Mean nearest-neighbour distance, surface energy and band gap, films with (010) faces that contain silver

The table below holds mean nearest-neighbour distance, surface energy and band gap for 11 films with (010) faces that contain silver. All values were calculated with PBEsol using the unnamed plane-wave code.

```
crystal         crystal structure    film  mean nearest-neighbour distance (Å)  surface energy (J/m²)  band gap (eV)
Na3Ag2Cl5(010)               Immm   5.5 Å                                 2.70                  0.158          2.261
Ag2S3(010)                   Fdd2  12.3 Å                                 2.22                  0.206          1.308
Ag2SiTe3(010)              Cmc2_1  11.4 Å                                 2.56                  0.220          0.622
InCdAgSe3(010)                 Cm   4.3 Å                                 2.54                  0.283          1.374
ZrInAgTe3(010)             P2_1/m   6.1 Å                                 2.80                  0.492          0.000
InAgSn(010)                  Amm2   8.7 Å                                 2.90                  0.620          0.000
CaAgSb(010)                  Pnma   4.6 Å                                 2.82                  0.821          0.518
Ni3Ag2Sn2(010)                 Cm   8.0 Å                                 2.49                  1.217          0.000
NiCu2Ag(010)               P2_1/m   7.9 Å                                 2.44                  1.581          0.000
AgAu2Pt3(010)                Amm2   8.3 Å                                 2.66                  1.742          0.000
Co2CuAg(010)                   Cm   3.9 Å                                 2.37                  1.915          0.000
```

Of all entries, InAgSn(010) has the largest mean nearest-neighbour distance and Ag2S3(010) the smallest (2.90 Å and 2.22 Å). In this set, surface energy does not follow mean nearest-neighbour distance in any clear way.